The table holds calculated density, density of states near the Fermi level and mean nearest-neighbour distance of 11 crystals of space group R-3m. Method: r2SCAN. Program: GPAW.

```json
[
  {"crystal": "PtSnO2", "density (g/cm³)": 9.8, "DOS within 0.2 eV of the Fermi level (states/eV per atom)": 0.438, "mean nearest-neighbour distance (Å)": 2.08},
  {"crystal": "TaVC2", "density (g/cm³)": 10.5, "DOS within 0.2 eV of the Fermi level (states/eV per atom)": 0.399, "mean nearest-neighbour distance (Å)": 2.15},
  {"crystal": "NaHgF2", "density (g/cm³)": 6.8, "DOS within 0.2 eV of the Fermi level (states/eV per atom)": 0.202, "mean nearest-neighbour distance (Å)": 2.26},
  {"crystal": "Nb2SiC", "density (g/cm³)": 6.6, "DOS within 0.2 eV of the Fermi level (states/eV per atom)": 0.606, "mean nearest-neighbour distance (Å)": 2.33},
  {"crystal": "Si7Ge", "density (g/cm³)": 2.6, "DOS within 0.2 eV of the Fermi level (states/eV per atom)": 0.417, "mean nearest-neighbour distance (Å)": 2.47},
  {"crystal": "AlCu", "density (g/cm³)": 5.6, "DOS within 0.2 eV of the Fermi level (states/eV per atom)": 0.291, "mean nearest-neighbour distance (Å)": 2.59},
  {"crystal": "Li3Zn2", "density (g/cm³)": 3.3, "DOS within 0.2 eV of the Fermi level (states/eV per atom)": 0.314, "mean nearest-neighbour distance (Å)": 2.62},
  {"crystal": "AlAu", "density (g/cm³)": 11.0, "DOS within 0.2 eV of the Fermi level (states/eV per atom)": 0.326, "mean nearest-neighbour distance (Å)": 2.70},
  {"crystal": "SrSi2", "density (g/cm³)": 3.2, "DOS within 0.2 eV of the Fermi level (states/eV per atom)": 0.166, "mean nearest-neighbour distance (Å)": 2.72},
  {"crystal": "GaHgSe2", "density (g/cm³)": 8.1, "DOS within 0.2 eV of the Fermi level (states/eV per atom)": 0.190, "mean nearest-neighbour distance (Å)": 2.74},
  {"crystal": "InAgSe2", "density (g/cm³)": 7.0, "DOS within 0.2 eV of the Fermi level (states/eV per atom)": 0.211, "mean nearest-neighbour distance (Å)": 2.80}
]
```

The density of states near the Fermi level varies without clear relation to the density. AlAu has the highest density in the table, 11.0 g/cm³. The lowest density belongs to Si7Ge, with 2.6 g/cm³. Of the crystals in the table, 3 contain silicon. Mean density of this group: 4.1 g/cm³. Mean density of the others: 7.8 g/cm³.